For 10 crystals of space group Fm-3m that contain fluorine, the density and lattice parameter a were calculated with CHGNet 0.3.0 in the chgnet package. The results are given below. Mean atomic masses are taken from the chemical formulas, not from the calculations.

```
crystal    density (g/cm³)  mean atomic mass (u)    a (Å)
K2NaAlF6             2.862                    24   8.2520
Na2CoF6              3.153                    24   7.7256
K2NaScF6             2.711                    26   8.6054
K2NaRhF6             3.430                    32   8.5087
K2FeAgF6             3.521                    36   8.7567
Zr3PbO4F6            6.407                    47  11.0958
Cs2GaAgF6            5.109                    56   8.9818
K2AuWF6              4.130                    57   9.7309
Cs2NiAuF6            6.211                    64   8.7918
Cs2AuPdF6            6.150                    68   9.0365
```

Ranked by lattice parameter a, the crystals largely follow the same ranking in density, but the match is not exact. K2AuWF6 is an exception to this: its lattice parameter a is larger than that of Cs2NiAuF6 (9.7309 Å against 8.7918 Å), yet its density is lower (4.130 g/cm³ against 6.211 g/cm³). Despite a similar lattice parameter a of 8.7567 Å for K2FeAgF6 and 8.7918 Å for Cs2NiAuF6, the two differ in density: 3.521 g/cm³ against 6.211 g/cm³.